## A table of band gap, effective hole mass and density for crystals that contain strontium

This table shows the band gap, effective hole mass and density of 10 crystals that contain strontium. None of the values is measured: all were calculated in VASP with PBEsol.

| crystal | structure | band gap (eV) | hole mass (mₑ) | density (g/cm³) |
|---|---|---|---|---|
| Sr4GeTe4Se | R3m | 0.9 | 0.49 | 5.104 |
| Sr3VO4 | Pm-3m | 1.0 | 3.81 | 5.176 |
| SrMg2AsP | P3m1 | 1.3 | 0.29 | 3.397 |
| Cs2SrSnCl6 | P4/mmm | 1.5 | 0.19 | 3.279 |
| SrSn2PbO6 | I-42m | 1.5 | 1.35 | 7.805 |
| SrLi2TaNbO7 | P4/nmm | 1.6 | 1.56 | 5.745 |
| SrLi2TaNbO7 | P4/mmm | 1.6 | 1.64 | 5.746 |
| Sr4SeO3 | Pm-3m | 2.4 | 0.64 | 4.744 |
| SrSc2HfO6 | R32 | 2.8 | 0.81 | 6.018 |
| SrSiO3 | cubic perovskite | 2.9 | 0.86 | 5.554 |

There is a tendency in the table for the density to be higher where the effective hole mass is larger. Sr3VO4 and SrSc2HfO6 are one example that goes against this tendency. Sr3VO4 has the larger effective hole mass (3.81 mₑ against 0.81 mₑ), but its density is lower: 5.176 g/cm³ against 6.018 g/cm³. Among the crystals, 7 contain oxygen. Their mean density is 5.827 g/cm³, against 3.927 g/cm³ for the other crystals. Of all the crystals listed, SrSn2PbO6 has the highest density, at 7.805 g/cm³. The lowest density belongs to Cs2SrSnCl6, at 3.279 g/cm³.